### Calculated Fermi velocities for crystals of space group P-3m1 that contain nitrogen

Calculated values of Fermi velocities for 6 crystals of space group P-3m1 that contain nitrogen follow. Method: PBE+SOC, program: FLEUR. The calculations used structures previously relaxed with PBE. Mean atomic mass needs no calculation. The formula fixes it.

\begin{tabular}{lrr}
\hline
crystal & mean Fermi velocity (×10⁵ m/s) & mean atomic mass (u) \\
\hline
TaMoN2 & 5.7 & 76.23 \\
VMoN2 & 4.7 & 43.73 \\
NbMoN2 & 5.8 & 54.22 \\
WMoN2 & 7.0 & 76.95 \\
HfMoN2 & 3.6 & 75.61 \\
TiMoN2 & 3.5 & 42.96 \\
\hline
\end{tabular}

WMoN2 has the highest Fermi velocity in the table, 7.0 ×10⁵ m/s, and TiMoN2 the lowest, 3.5 ×10⁵ m/s. A higher mean atomic mass tends to go with a higher Fermi velocity in this set.

TaMoN2 and NbMoN2 go against this: TaMoN2 has the higher mean atomic mass (76.23 u against 54.22 u), yet its Fermi velocity is lower, 5.7 ×10⁵ m/s against 5.8 ×10⁵ m/s. TaMoN2: mean atomic mass 76.23 u, Fermi velocity 5.7 ×10⁵ m/s. HfMoN2: mean atomic mass 75.61 u, Fermi velocity 3.6 ×10⁵ m/s. Close in mean atomic mass, far apart in Fermi velocity.